# Crystals that contain scandium: calculated electronic permittivity and band gap

We begin with a table of 8 crystals that contain scandium. It shows the electronic permittivity and band gap of each crystal, calculated in VASP with LDA. Before these calculations were made, the structures were relaxed with PBE.

| crystal | structure | electronic relative permittivity | band gap (eV) |
|---|---|---|---|
| YSc2F9 | P-3m1 | 2.155 | 6.29 |
| ScF3 | ReO3 type | 2.262 | 5.99 |
| ScAlN2 | P3m1 | 5.943 | 3.08 |
| ScAl2InN4 | P3m1 | 5.900 | 1.61 |
| ScAlInN3 | P3m1 | 8.385 | 1.56 |
| ScAlP2 | P3m1 | 9.197 | 1.51 |
| YScAlInN4 | Pmm2 | 8.548 | 1.29 |
| YScIn2N4 | Pmm2 | 9.660 | 1.26 |

There is a general tendency for the electronic permittivity to be lower where the band gap is larger. Not every crystal fits this picture. For ScAlN2 the band gap is 3.08 eV, which is larger than the 1.61 eV of ScAl2InN4, but for ScAl2InN4 the electronic permittivity is 5.900, and that of ScAlN2, 5.943, is higher. Of the crystals in the table, YScIn2N4 has the highest electronic permittivity, 9.660, and YSc2F9 has the lowest, 2.155.